# Calculated Young's modulus and effective hole mass of crystals that contain boron

This table lists the Young's modulus and effective hole mass of 14 crystals that contain boron, calculated with LDA in VASP 6.6.1.

| crystal | structure | Young's modulus (GPa) | hole mass (mₑ) |
|---|---|---|---|
| TaNbB2O8 | I-4m2 | 424.3 | 1.80 |
| KLi2BN2 | I4/mmm | 82.6 | 1.21 |
| InB3N4 | P-43m | 401.4 | 1.07 |
| AlBN2 | R3m | 374.8 | 0.89 |
| LiBS2 | P3m1 | 60.2 | 0.87 |
| BN | zinc blende | 905.2 | 0.53 |
| BP | wurtzite | 382.5 | 0.37 |
| InBN2 | P-4m2 | 306.2 | 0.33 |
| GaB2PN2 | I-4m2 | 410.7 | 0.33 |
| BP | zinc blende | 381.3 | 0.28 |
| B2PN | P-4m2 | 510.5 | 0.25 |
| GaBSbP | P3m1 | 166.1 | 0.24 |
| B3SbAsP | Imm2 | 279.5 | 0.24 |
| BAs | zinc blende | 305.0 | 0.23 |

Knowing the Young's modulus of a crystal here doesn't tell you much about its effective hole mass. The Young's modulus ranges from 60.2 GPa for LiBS2 up to 905.2 GPa for BN. Here the Young's modulus falls steadily as one element moves down its group: BN 905.2 GPa, BP (zinc blende) 381.3 GPa, BAs 305.0 GPa.